Distance to the site's neighbours and maximum gap near the Fermi level of point defects in crystals that contain magnesium

So what's in the table: 14 point defects in crystals that contain magnesium, with distance to the site's neighbours and maximum gap near the Fermi level for each, worked out using PBEsol in VASP.

```
crystal,crystal structure,defect,mean distance to neighbours (Å),max. gap near the Fermi level (eV)
Mg2AsBr,R3m,14.3% S,2.47,0.218
BaMg2Bi2,P-3m1,"Sb-doped, cell of 30 atoms",2.91,0.653
MgZnCdO3,Cm,16.7% La,2.27,0.796
MgCd3Se2S2,Cmm2,"Cu-doped, cell of 32 atoms",2.34,0.849
Mg3ZnSe4,R-3m,6.25% Br,2.85,0.933
Mg6CdO7,R-3m,14.3% Cl,2.77,0.974
MgZn3O4,Pm,25% N,1.98,1.004
Mg2SiSnN4,I-4,"Ag-doped, cell of 32 atoms",2.22,1.008
MgSiAs2,I-42d,"Ga-doped, cell of 32 atoms",2.44,1.063
MgZnSe2,P3m1,"P-doped, cell of 36 atoms",2.38,1.536
Mg2SiO4,Imma,"Cu-doped, cell of 28 atoms",2.09,2.899
Mg2Hf3O8,P6_3mc,"Cu-doped, cell of 26 atoms",2.05,3.576
MgF2,rutile,"6.25% O, −2.4% biaxial strain in the (001) plane",2.01,5.005
MgSiO3,R-3,"Al-doped, cell of 40 atoms",2.02,5.551
```

Maximum gap near the Fermi level and distance to the site's neighbours mostly pull in opposite directions in this table. It doesn't hold for Cu-doped Mg2SiO4 compared with MgZn3O4 with 25% N. Its maximum gap near the Fermi level is larger (2.899 eV against 1.004 eV), yet its distance to the site's neighbours, at 2.09 Å, is larger than that of MgZn3O4 with 25% N, at 1.98 Å. There's a further exception with MgZnCdO3 with 16.7% La and Mg6CdO7 with 14.3% Cl. The maximum gap near the Fermi level of Mg6CdO7 with 14.3% Cl (0.974 eV) is larger than that of MgZnCdO3 with 16.7% La (0.796 eV), and yet the distance to the site's neighbours of Mg6CdO7 with 14.3% Cl, 2.77 Å, is larger than that of MgZnCdO3 with 16.7% La, 2.27 Å. The range of maximum gap near the Fermi level runs from 0.218 eV for Mg2AsBr with 14.3% S up to 5.551 eV for Al-doped MgSiO3.